### Calculated band gap, bulk modulus and volume per atom for crystals of space group R3m

The table lists the band gap, bulk modulus and volume per atom of 7 crystals of space group R3m, as calculated with PBE in the unnamed code. Unlike the other values, the mean atomic mass is obtained from the formula alone.

| crystal | band gap (eV) | bulk modulus (GPa) | volume per atom (Å³) | mean atomic mass (u) |
|---|---|---|---|---|
| SnSeS | 0.61 | 33.99 | 26.299 | 76.6 |
| Hg2TeSe | 0.00 | 37.51 | 33.713 | 151.9 |
| Al2Ga3BiAs4 | 0.00 | 56.00 | 25.417 | 77.2 |
| In3BAs2P2 | 0.00 | 61.17 | 24.123 | 70.9 |
| Ti2InNi2P | 0.15 | 133.70 | 15.739 | 59.8 |
| Ti2AlNi2P | 0.37 | 143.11 | 14.721 | 45.2 |
| Ti2GaNi2P | 0.50 | 146.92 | 14.590 | 52.3 |

A bulk modulus of 146.92 GPa is calculated for Ti2GaNi2P, the highest value in the table. The lowest, 33.99 GPa, belongs to SnSeS. Where the bulk modulus is higher, the volume per atom is usually smaller.

Hg2TeSe does not follow this tendency. Compared with SnSeS, it has the higher bulk modulus (37.51 GPa against 33.99 GPa), but the larger volume per atom (33.713 Å³ against 26.299 Å³). The bulk modulus does not change monotonically in the series Ti2AlNi2P 143.11 GPa, Ti2GaNi2P 146.92 GPa, Ti2InNi2P 133.70 GPa, although only one element is replaced down its group.

Band gaps calculated with PBE are usually smaller than measured ones.